We calculated the formation energy and shear modulus of 12 crystals that contain silicon with PBEsol, using VASP. The results are listed below.

```
crystal,structure,formation energy (eV/atom),shear modulus (GPa)
WSiGe,P4/mmm,-0.212,171.8
NbPtSi,Pnma,-0.874,93.8
Zr3HfSi4S4,I4mm,-1.326,92.5
Si2GeC,I2_12_12_1,0.222,90.3
WSi,CsCl type,0.052,64.8
Si5Ge,I-4m2,0.006,60.3
NiPtSiGe,Pmm2,-0.411,58.7
HfNbSi,P3m1,-0.175,41.8
SiSn,zinc blende,0.138,38.2
SiO2,P1,-2.848,20.1
NiRu3Si8,Pm-3m,-0.378,19.6
Sr6Si2SO,C2/m,-1.156,18.5
```

In this table the shear modulus and the formation energy show no clear relation. Averaged over the 4 crystals that contain germanium, the shear modulus is 95.3 GPa. For the rest it is 48.7 GPa.